# Mean nearest-neighbour distance, ionisation energy and surface energy for a set of films that contain germanium

We calculate the mean nearest-neighbour distance, ionisation energy and surface energy of 10 films that contain germanium. We use r2SCAN and run the calculations in VASP. The table below shows the results.

```
crystal,crystal structure,film,mean nearest-neighbour distance (Å),ionisation energy (eV),surface energy (J/m²)
TiGeO4(010),Cmmm,12.9 Å,1.8643,8.116,1.07
GeO2(101),rutile,9.7 Å,1.8142,7.755,1.83
GeSn2N4(010),P2_1/m,5.0 Å,1.8945,5.820,1.89
GeSnSe2(110),Cmc2_1,4.2 Å,2.6032,5.580,0.13
BaGeO3(001),P2_12_12_1,6.4 Å,1.9305,5.453,0.42
CdGeAs2(110),I-42d,8.6 Å,2.4622,5.214,0.57
Ga2GeS(110),I-42d,15.8 Å,2.4048,5.137,0.67
Sc2GeTe4(100),I-4m2,8.7 Å,2.8004,4.850,0.30
VGe2B(11-20),P3m1,7.2 Å,2.1116,4.806,0.41
Ge5C(11-20),P3m1,7.5 Å,2.2031,4.696,0.77
```

The surface energy ranges from 0.13 J/m² for GeSnSe2(110) to 1.89 J/m² for GeSn2N4(010). Crystals with a higher surface energy mostly have a smaller mean nearest-neighbour distance. VGe2B(11-20) has a surface energy of 0.41 J/m² and a mean nearest-neighbour distance of 2.1116 Å. CdGeAs2(110) has a higher surface energy, 0.57 J/m². Its mean nearest-neighbour distance, 2.4622 Å, is nonetheless larger. This pair goes against the trend.